This table covers 9 point defects in crystals that contain calcium. Listed are distance to the site's neighbours, change in volume per atom and gap between filled and empty levels, calculated at the r2SCAN level with the unnamed code.

\begin{tabular}{lrrrrr}
\hline
crystal & crystal structure & defect & mean distance to neighbours (Å) & change in volume (\%) & gap between filled and empty levels (eV) \\
\hline
CaLa2S4 & I-42d & I-doped, cell of 28 atoms & 3.284 & 2.6 & 0.00 \\
SrCa2F6 & I4/mmm & 25\% In & 2.432 & 1.8 & 0.00 \\
SrCaZn4P4 & C2/m & Al-doped, cell of 30 atoms & 2.393 & 0.3 & 0.00 \\
Ca3Zn2Cu2P4 & P-3m1 & Si-doped, cell of 33 atoms & 2.330 & 0.9 & 0.00 \\
CaSnO3 & R-3 & Pb-doped, cell of 40 atoms & 2.187 & 1.0 & 3.17 \\
CaSb2O6 & P-31m & 2.08\% N & 2.068 & 0.3 & 2.29 \\
CaGe2O5 & Pbam & Sn-doped, cell of 32 atoms & 2.036 & 2.8 & 3.63 \\
Ca2Ga2O5 & Ima2 & Al-doped, cell of 36 atoms & 1.937 & -1.1 & 3.23 \\
CaC2 & C2/m & Si-doped, cell of 72 atoms & 1.674 & 1.1 & 1.37 \\
\hline
\end{tabular}

The table shows a tendency for distance to the site's neighbours to be smaller where gap between filled and empty levels is larger. An exception: Pb-doped CaSnO3 has a gap between filled and empty levels of 3.17 eV against 1.37 eV for Si-doped CaC2, so the larger value, but a distance to the site's neighbours of 2.187 Å against 1.674 Å, which is larger.